Degree of spin polarisation near the Fermi level, Fermi velocity and density of states near the Fermi level of crystals of space group I4/mmm

Table 1 lists the degree of spin polarisation near the Fermi level, Fermi velocity and density of states near the Fermi level of 8 crystals of space group I4/mmm, calculated at the LDA level with SIESTA 5.4.2. For the geometries, we relied on an earlier relaxation with PBE. The mean atomic mass is not a calculated quantity but follows directly from the chemical formula.

```
crystal  mean atomic mass (u)  degree of spin polarisation (%)  mean Fermi velocity (×10⁵ m/s)  DOS within 0.2 eV of the Fermi level (states/eV per atom)
Co2Au                     105                               65                             3.3                                                      0.923
Ni2Pd                      75                               78                             2.4                                                      1.789
Ni2PdPt                   105                               64                             2.4                                                      1.632
Fe2PdPt                   103                               51                             4.1                                                      0.700
Mn2Au                     102                                4                             3.6                                                      0.755
TiAl2Co                    40                               58                             1.8                                                      0.946
TiAl2Rh                    51                               70                             2.0                                                      0.990
TiAl2Ir                    74                               70                             2.5                                                      0.911
```

A higher degree of spin polarisation near the Fermi level is, for most entries, accompanied by a higher density of states near the Fermi level. One departure from this trend involves TiAl2Ir and Ni2PdPt: although the degree of spin polarisation near the Fermi level of TiAl2Ir is higher (70 % versus 64 %), its density of states near the Fermi level, 0.911 states/eV per atom, is lower than that of Ni2PdPt, 1.632 states/eV per atom. Ni2Pd shows the highest degree of spin polarisation near the Fermi level in the set, 78 %, and Mn2Au the lowest, 4 %.